Below are 10 films with (10-10) faces with their electron affinity, ionisation energy and band gap. The values were calculated with r2SCAN+rVV10, using VASP. The geometries come from a prior relaxation with PBE.

| crystal | crystal structure | film | electron affinity (eV) | ionisation energy (eV) | band gap (eV) |
|---|---|---|---|---|---|
| SiC(10-10) | wurtzite | 10.7 Å, H-capped | 2.0 | 5.16 | 3.117 |
| InP(10-10) | wurtzite | 14.6 Å | 4.2 | 5.40 | 1.171 |
| CdTe(10-10) | wurtzite | 8.1 Å | 3.9 | 5.60 | 1.725 |
| Y2Sc4Al3N9(10-10) | – | 8 Å, Y at the surface | 2.5 | 3.16 | 0.639 |
| Sc2AlN3(10-10) | – | 8 Å, Sc at the surface | 3.0 | 4.05 | 1.022 |
| Lu2Sc4Al3N9(10-10) | – | 8 Å, Lu at the surface | 2.9 | 3.56 | 0.684 |
| GaN(10-10) | wurtzite | 5.6 Å | 3.9 | 5.96 | 2.082 |
| AlN(10-10) | P6_3/mmc | 14.3 Å | 2.7 | 4.81 | 2.138 |
| MgS(10-10) | P6_3mc | 10.5 Å | 3.8 | 4.49 | 0.721 |
| SiGe3(10-10) | P6_3mc | 10.4 Å, H-capped | 3.6 | 4.60 | 0.987 |

As a tendency, a larger band gap goes with a higher ionisation energy. Not every pair follows the tendency. SiC(10-10) has a larger band gap than CdTe(10-10) (3.117 eV against 1.725 eV), yet its ionisation energy of 5.16 eV is lower than the 5.60 eV of CdTe(10-10). For the 3 crystals that contain scandium, the band gap averages 0.782 eV. The remaining crystals average 1.706 eV.